### Calculated values of volume per atom and longitudinal speed of sound for crystals of four elements

For 10 crystals of four elements, the volume per atom and longitudinal speed of sound were calculated with MACE-MPA-0 using MACE. The results are tabulated below.

| crystal | volume per atom (Å³) | longitudinal speed of sound (km/s) |
|---|---|---|
| TiTaWN3 (Pm) | 10.15 | 6.441 |
| NaLiTa2O6 (R32) | 11.63 | 6.049 |
| Zr6FeTeS (P-6) | 19.87 | 5.175 |
| Sr2TiOsS6 (I4/m) | 20.96 | 4.876 |
| GdY3Ni4Sb4 (P-43m) | 21.71 | 4.822 |
| Ga2Cu2TeS3 (C2) | 21.30 | 4.474 |
| Li2CdSi2Sn (R3m) | 20.41 | 4.337 |
| Ni2Cu3AgSn2 (Amm2) | 14.73 | 4.160 |
| MnAgAsS3 (Cc) | 22.31 | 3.500 |
| ScInCdSe4 (P222) | 30.72 | 2.888 |

The longitudinal speed of sound was highest for TiTaWN3, with 6.441 km/s, and lowest for ScInCdSe4, with 2.888 km/s. Where the longitudinal speed of sound was higher, the volume per atom was usually smaller. An exception appeared between Sr2TiOsS6 and Ni2Cu3AgSn2. The longitudinal speed of sound was 4.876 km/s for Sr2TiOsS6 and 4.160 km/s for Ni2Cu3AgSn2, but the volume per atom was 20.96 Å³ and 14.73 Å³, so the volume per atom of Sr2TiOsS6 was larger. Some of the crystals here exist only on paper, and the calculations did not indicate which of them can be made.